# Films with (001) faces that contain carbon and their calculated density of states near the Fermi level and work function

The following table gives the calculated density of states near the Fermi level and work function for each of 9 films with (001) faces that contain carbon. All values were obtained with PBEsol in Quantum ESPRESSO. The crystal structures used here had previously been relaxed with PBE.

```json
[
  {"crystal": "TiC(001)", "crystal structure": "rock salt", "film": "13.0 Å", "DOS within 0.2 eV of the Fermi level (states/eV per atom)": 0.147, "work function (eV)": 4.6},
  {"crystal": "HfC(001)", "crystal structure": "–", "film": "9 Å, Hf at the surface", "DOS within 0.2 eV of the Fermi level (states/eV per atom)": 0.156, "work function (eV)": 4.1},
  {"crystal": "ZrHfC2(001)", "crystal structure": "–", "film": "9 Å, Zr at the surface", "DOS within 0.2 eV of the Fermi level (states/eV per atom)": 0.165, "work function (eV)": 3.9},
  {"crystal": "HfNbC2(001)", "crystal structure": "–", "film": "9 Å, Nb at the surface", "DOS within 0.2 eV of the Fermi level (states/eV per atom)": 0.205, "work function (eV)": 4.0},
  {"crystal": "CaC2(001)", "crystal structure": "Cmcm", "film": "11.9 Å", "DOS within 0.2 eV of the Fermi level (states/eV per atom)": 0.241, "work function (eV)": 2.5},
  {"crystal": "Hf2Nb3C5(001)", "crystal structure": "–", "film": "11 Å, Hf at the surface", "DOS within 0.2 eV of the Fermi level (states/eV per atom)": 0.312, "work function (eV)": 3.4},
  {"crystal": "NbC(001)", "crystal structure": "rock salt", "film": "4.5 Å", "DOS within 0.2 eV of the Fermi level (states/eV per atom)": 0.360, "work function (eV)": 3.5},
  {"crystal": "Ti2Nb3C5(001)", "crystal structure": "–", "film": "11 Å, Ti at the surface", "DOS within 0.2 eV of the Fermi level (states/eV per atom)": 0.419, "work function (eV)": 4.0},
  {"crystal": "Nb3Mo2C5(001)", "crystal structure": "–", "film": "11 Å, Mo at the surface", "DOS within 0.2 eV of the Fermi level (states/eV per atom)": 0.520, "work function (eV)": 4.4}
]
```

- The highest density of states near the Fermi level in the table belongs to Nb3Mo2C5(001) (0.520 states/eV per atom), the lowest to TiC(001) (0.147 states/eV per atom).
- In this table, the density of states near the Fermi level and the work function show no clear relation to each other.
- Averaged over the 5 crystals that contain niobium, the density of states near the Fermi level is 0.363 states/eV per atom. For the remaining crystals the mean is 0.177 states/eV per atom.